**Computed densities of states near the Fermi level for crystals of four elements**

The table lists the calculated densities of states near the Fermi level of 14 crystals of four elements, obtained at the r2SCAN level with the unnamed code. All crystal structures had been relaxed beforehand using PBE. No calculation was needed for the mean atomic mass, which followed from each formula.

| crystal | mean atomic mass (u) | DOS within 0.2 eV of the Fermi level (states/eV per atom) |
|---|---|---|
| AlGaPN (R3m) | 35.42 | 0.13 |
| Si3Ge2SnC2 (Pm) | 46.53 | 0.23 |
| TiAl2CoCu2 (Amm2) | 47.98 | 0.49 |
| Y3Ti3Al2C2 (P4mm) | 48.83 | 0.68 |
| Ti4CrFe2Co (R3m) | 51.76 | 0.58 |
| MgCd2SnO4 (P3m1) | 53.98 | 0.05 |
| Co3NiPtSi5 (P4mm) | 57.10 | 0.29 |
| AlWMo2N4 (Cm) | 57.34 | 0.35 |
| Zr4HfC2N3 (Cm) | 60.94 | 0.24 |
| Al4NiCuPt2 (Amm2) | 77.54 | 0.27 |
| La2AlGa3Ni2 (Cmmm) | 78.92 | 0.67 |
| NiAgSnSb (Pmn2_1) | 101.76 | 0.50 |
| CuAuPd2Sn2 (P-3m1) | 118.46 | 0.26 |
| Hf2Pt3Rh3B2 (P4mm) | 127.26 | 0.32 |

Among these crystals, Y3Ti3Al2C2 had the highest density of states near the Fermi level, at 0.68 states/eV per atom, and MgCd2SnO4 the lowest, at 0.05 states/eV per atom. Across these crystals, the density of states near the Fermi level and the mean atomic mass appeared to vary independently.